Calculated formation energy and maximum atomic spin moment for crystals of space group Pmma

Listed here are 13 crystals of space group Pmma with their formation energy and maximum atomic spin moment. These are calculated values, obtained with PBE in VASP, not measurements.

```
crystal	formation energy (eV/atom)	max. spin moment of an atom (μB)
Ca2Mn3Ge2	-0.189	3.1
Fe2CuSn2	0.046	2.1
NbVO4	-2.451	1.4
CaGa4Fe	-0.303	0.8
TaAl2Co3	-0.449	0.7
Zn3Ni2Rh7C3	0.110	0.6
Ta3Co2RuSi3	-0.458	0.5
Zn5Co7B3	-0.168	0.0
Zn5Ni7C3	0.096	0.0
Ti2NbNiIr2	-0.613	0.0
VZnCoGe2	-0.101	0.0
BaIn4Ni	-0.299	0.0
Ta3Ni2Ir	-0.313	0.0
```

Among these crystals the formation energy is highest for Zn3Ni2Rh7C3 and lowest for NbVO4, with values of 0.110 eV/atom and -2.451 eV/atom. In this table the formation energy and the maximum atomic spin moment show no clear relation to each other.